Calculations with GFN1-xTB in tblite gave outward shift of the neighbours and maximum shift of a host atom for 11 point defects in crystals that contain tin, as tabulated below.

| crystal | crystal structure | defect | mean outward shift of neighbours (Å) | max. shift of a host atom (Å) |
|---|---|---|---|---|
| Si6SnC | P-42m | C vacancy, cell of 31 atoms | -0.066 | 0.3 |
| Si5Ge3Sn2 | Cm | Si-on-Sn antisite (next to 2 Ge and 2 Si), cell of 30 atoms | -0.191 | 0.2 |
| Ge2Sn | P-3m1 | Sn vacancy, cell of 23 atoms | -0.221 | 0.3 |
| GeSn | Pmma | Sn vacancy, cell of 31 atoms | -0.401 | 0.6 |
| Si3Ge4Sn | Pmm2 | Sn vacancy, cell of 31 atoms | -0.301 | 0.4 |
| Si7GeSn4 | Pm | Si vacancy (site 5 of 7), cell of 23 atoms | -0.585 | 0.7 |
| Ge11Sn5 | Pmm2 | Sn vacancy (site 1 of 3), cell of 31 atoms | -0.186 | 0.2 |
| Si5Ge7Sn2 | Imm2 | Ge-on-Sn antisite, cell of 28 atoms | -0.151 | 0.2 |
| Si2Ge3Sn | P3m1 | Si vacancy (site 2 of 4), cell of 47 atoms | -0.642 | 2.6 |
| Ge3Sn | Fmm2 | Sn-on-Ge antisite (next to 2 Ge and 2 Sn), cell of 32 atoms | 0.163 | 0.2 |
| Si2GeSn | R3m | Ge-on-Sn antisite, cell of 52 atoms | -0.145 | 0.2 |

Outward shift of the neighbours generally runs against maximum shift of a host atom: crystals whose maximum shift of a host atom is larger mostly have a smaller outward shift of the neighbours. The tendency does not hold for the C vacancy in Si6SnC and the Si-on-Sn antisite in Si5Ge3Sn2. With maximum shift of a host atom values of 0.3 Å and 0.2 Å, the outward shift of the neighbours of the C vacancy in Si6SnC is larger: -0.066 Å against -0.191 Å. Values of outward shift of the neighbours range from -0.642 Å for the Si vacancy in Si2Ge3Sn to 0.163 Å for the Sn-on-Ge antisite in Ge3Sn.